The following table gives calculated surface energy, mean nearest-neighbour distance, electron affinity and band gap for 7 films with (11-20) faces. The calculations used PBE+D4 and were carried out in CP2K 2026.2.

| crystal | crystal structure | film | surface energy (J/m²) | mean nearest-neighbour distance (Å) | electron affinity (eV) | band gap (eV) |
|---|---|---|---|---|---|---|
| BP(11-20) | wurtzite | 14.4 Å | 2.12 | 1.9176 | 4.48 | 0.84 |
| AlGaInAs3(11-20) | P3m1 | 8.2 Å | 0.75 | 2.4851 | 3.93 | 1.12 |
| Li4SeS(11-20) | R-3m | 4.2 Å | 0.57 | 2.4019 | 2.00 | 3.21 |
| GaInSbN(11-20) | P3m1 | 3.9 Å | 0.41 | 2.1104 | 3.56 | 1.35 |
| Cd2HgSeS2(11-20) | P3m1 | 4.2 Å | 0.38 | 2.5113 | 3.92 | 1.80 |
| ZnCdTe2(11-20) | P3m1 | 9.0 Å | 0.32 | 2.6762 | 3.46 | 1.90 |
| KBrO3(11-20) | R3m | 5.9 Å | 0.23 | 1.9153 | 2.37 | 4.19 |

The surface energy spans a range from 0.23 J/m² for KBrO3(11-20) up to 2.12 J/m² for BP(11-20). In most rows, a larger band gap is paired with a lower surface energy. Treat this as a tendency, not a rule. When Li4SeS(11-20) and Cd2HgSeS2(11-20) are compared, the tendency is reversed: Li4SeS(11-20) has the larger band gap, 3.21 eV against 1.80 eV, yet its surface energy is higher, 0.57 J/m² against 0.38 J/m².